**The net spin moment per atom, longitudinal speed of sound and formation energy of crystals that contain oxygen**

The table below lists the net spin moment per atom, longitudinal speed of sound and formation energy of 6 crystals that contain oxygen, calculated with r2SCAN in VASP.

```
crystal                    net moment per atom (μB)  longitudinal speed of sound (km/s)  formation energy (eV/atom)
GdLuO3 (P3m1)                                 1.400                                 4.8                       -3.77
Ba2NiWO6 (Fm-3m)                              0.200                                 5.6                       -2.65
CdCoO2 (P4/mmm)                               0.750                                 5.8                       -0.99
BaCrO3 (cubic perovskite)                     0.400                                 6.7                       -2.58
NiO (R-3m)                                    0.000                                 7.2                       -1.20
MgVO3 (Cmcm)                                  0.200                                 7.6                       -2.86
```

On the whole, crystals with a larger net spin moment per atom tend to have a lower longitudinal speed of sound, although the trend is not without exceptions. The tendency does not hold for BaCrO3 and Ba2NiWO6. With a larger net spin moment per atom (0.400 μB against 0.200 μB), BaCrO3 still has a higher longitudinal speed of sound (6.7 km/s against 5.6 km/s). The longitudinal speed of sound ranges from 4.8 km/s for GdLuO3 up to 7.6 km/s for MgVO3.